# Crystals that contain rubidium: mean nearest-neighbour distance and band gap

Values of mean nearest-neighbour distance and band gap for 9 crystals that contain rubidium are given below. They were calculated with SIESTA at the optB88-vdW level. Mean atomic masses are given from the formula and are not calculation results.

```
crystal              mean atomic mass (u)  mean nearest-neighbour distance (Å)  band gap (eV)
Rb2S (antifluorite)                  67.7                                 3.35           1.90
RbLaS2 (R-3m)                        72.1                                 3.04           2.49
RbYS2 (R-3m)                         59.6                                 2.91           2.22
RbLuS2 (R-3m)                        81.1                                 2.87           2.16
RbScS2 (R-3m)                        48.6                                 2.79           1.70
Rb2ZnNiCl6 (P-3m1)                   50.8                                 2.64           1.22
RbMg2AsS (I-4m2)                     48.2                                 2.62           0.92
RbKMg4As2S2 (C222)                   43.6                                 2.61           1.05
RbScO2 (R-3m)                        40.6                                 2.34           3.32
```

The mean atomic mass and the mean nearest-neighbour distance tend to increase together in this table. An exception: RbLuS2 has a higher mean atomic mass than Rb2S (81.1 u against 67.7 u), yet its mean nearest-neighbour distance of 2.87 Å is smaller than the 3.35 Å of Rb2S. Rb2S has the largest mean nearest-neighbour distance in the table, at 3.35 Å. RbScO2 has the smallest, at 2.34 Å.